## Table of volume per atom and Fermi velocity for crystals that contain tantalum

This table gives the volume per atom and Fermi velocity of 8 crystals that contain tantalum as calculated with PBEsol+SOC in VASP.

```
crystal    structure  volume per atom (Å³)  mean Fermi velocity (×10⁵ m/s)
TaAl3         I4/mmm                15.595                            3.30
TaNbC2         P-6m2                11.422                            3.39
TaGe     zinc blende                24.343                            3.55
TaAu          P4/mmm                16.910                            5.99
TaIr          P4/mmm                15.646                            6.11
TaPt          P4/mmm                15.865                            6.14
TaRh          P4/mmm                15.375                            6.17
TaMo3          Fm-3m                15.798                            6.68
```

In these data the volume per atom does not follow the Fermi velocity in any evident way. No crystal here exceeds TaMo3 in Fermi velocity, which reaches 6.68 ×10⁵ m/s, and none falls below TaAl3, which comes to 3.30 ×10⁵ m/s.